For 10 crystals of two elements we calculated the lattice thermal conductivity at 300 K and bulk modulus with PBEsol in GPAW 26.7.0, and the table collects the results.

```
crystal	structure	lattice thermal conductivity at 300 K (W/(m K))	bulk modulus (GPa)
BeSe	zinc blende	111.5	79.53
Si3Ge	P3m1	59.1	87.87
Si7Ge	I-42m	48.4	92.43
AlSb	zinc blende	41.1	54.26
Si7Sn	I-42m	33.6	85.28
Si7Sn	P-4m2	33.1	84.39
MgS	wurtzite	30.4	58.07
FeSi	P2_13	22.6	238.33
ZnSe	wurtzite	16.6	65.67
CdF2	fluorite	3.8	110.12
```

Of all the crystals here, FeSi has the highest bulk modulus, at 238.33 GPa, and AlSb has the lowest, at 54.26 GPa. In this table there is no clear connection between the lattice thermal conductivity at 300 K and the bulk modulus.